Here are 6 sheets that contain carbon. The band gap and mean nearest-neighbour distance in each row come from rev-vdW-DF2 calculations run in Quantum ESPRESSO.

```
crystal	form	band gap (eV)	mean nearest-neighbour distance (Å)
B2TeC	single layer	0.0	1.8019
YCI	single layer	0.0	2.2539
SiC	2 layers	2.0	1.7896
GeC	parallel, C over a hollow	1.6	1.8647
GePbTeC	2 layers	0.0	2.2887
GaCCl	single layer	0.0	2.0146
```

Crystals with a larger mean nearest-neighbour distance mostly have a smaller band gap. GeC and B2TeC go against this. GeC has the larger mean nearest-neighbour distance, 1.8647 Å to 1.8019 Å, while its band gap of 1.6 eV is larger than the 0.0 eV of B2TeC. The mean nearest-neighbour distance ranges from 1.7896 Å for SiC up to 2.2887 Å for GePbTeC. B2TeC (mean nearest-neighbour distance 1.8019 Å) and SiC (mean nearest-neighbour distance 1.7896 Å) are nearly level in mean nearest-neighbour distance. In band gap they differ clearly, 0.0 eV against 2.0 eV.